Calculated band gap, Fermi velocity and formation energy for crystals that contain phosphorus

This entry collects band gap, Fermi velocity and formation energy of 9 crystals that contain phosphorus, each obtained with LDA in CP2K 2026.2.

```
crystal  structure  band gap (eV)  mean Fermi velocity (×10⁵ m/s)  formation energy (eV/atom)
SiSnAsP        R3m           0.00                           10.71                       0.109
Ga2SbP        R-3m           0.00                           11.90                      −0.028
InP      rock salt           0.00                            7.79                      −0.038
Al2SbP      P4/mmm           0.00                            6.27                      −0.041
ScBP2         P3m1           0.00                            2.58                      −0.279
Co2GeP       P-6m2           0.00                            5.22                      −0.408
ScP2        P6/mmm           0.00                            8.17                      −0.621
ScInP2      P4/mmm           0.00                            5.66                      −0.717
KTiPCl         R3m           0.00                            1.19                      −1.137
```

Crystals with a higher Fermi velocity mostly have a higher formation energy as well, though not without exception. The tendency does not hold for ScP2 and Al2SbP. With a higher Fermi velocity (8.17 ×10⁵ m/s against 6.27 ×10⁵ m/s), ScP2 still has a lower formation energy (−0.621 eV/atom against −0.041 eV/atom).